## Table of transverse speed of sound, elastic constant C33, elastic constant C11 and mean nearest-neighbour distance, crystals of space group I-42d

Below are the transverse speed of sound, elastic constant C33, elastic constant C11 and mean nearest-neighbour distance of 7 crystals of space group I-42d, each obtained from a SevenNet-l3i5+D3(BJ) calculation in SevenNet 0.13.0.

```json
[
  {"crystal": "AgInTe2", "transverse speed of sound (km/s)": 1.27, "C33 (GPa)": 47, "C11 (GPa)": 46.81, "mean nearest-neighbour distance (Å)": 2.7754},
  {"crystal": "InAlSb2", "transverse speed of sound (km/s)": 1.71, "C33 (GPa)": 62, "C11 (GPa)": 61.48, "mean nearest-neighbour distance (Å)": 2.7063},
  {"crystal": "ZnPbP2", "transverse speed of sound (km/s)": 1.96, "C33 (GPa)": 84, "C11 (GPa)": 71.99, "mean nearest-neighbour distance (Å)": 2.4470},
  {"crystal": "LiGaSe2", "transverse speed of sound (km/s)": 1.89, "C33 (GPa)": 51, "C11 (GPa)": 51.47, "mean nearest-neighbour distance (Å)": 2.4390},
  {"crystal": "AlInP2", "transverse speed of sound (km/s)": 3.09, "C33 (GPa)": 99, "C11 (GPa)": 101.35, "mean nearest-neighbour distance (Å)": 2.4137},
  {"crystal": "AgGaS2", "transverse speed of sound (km/s)": 1.73, "C33 (GPa)": 72, "C11 (GPa)": 87.46, "mean nearest-neighbour distance (Å)": 2.3508},
  {"crystal": "AlAgS2", "transverse speed of sound (km/s)": 1.87, "C33 (GPa)": 79, "C11 (GPa)": 92.26, "mean nearest-neighbour distance (Å)": 2.3262}
]
```

The largest mean nearest-neighbour distance belongs to AgInTe2, at 2.7754 Å. The smallest mean nearest-neighbour distance belongs to AlAgS2, at 2.3262 Å. A higher elastic constant C11 mostly goes with a smaller mean nearest-neighbour distance in this table. InAlSb2 runs against this: its elastic constant C11 is higher than that of LiGaSe2 (61.48 GPa against 51.47 GPa), yet its mean nearest-neighbour distance is larger (2.7063 Å against 2.4390 Å).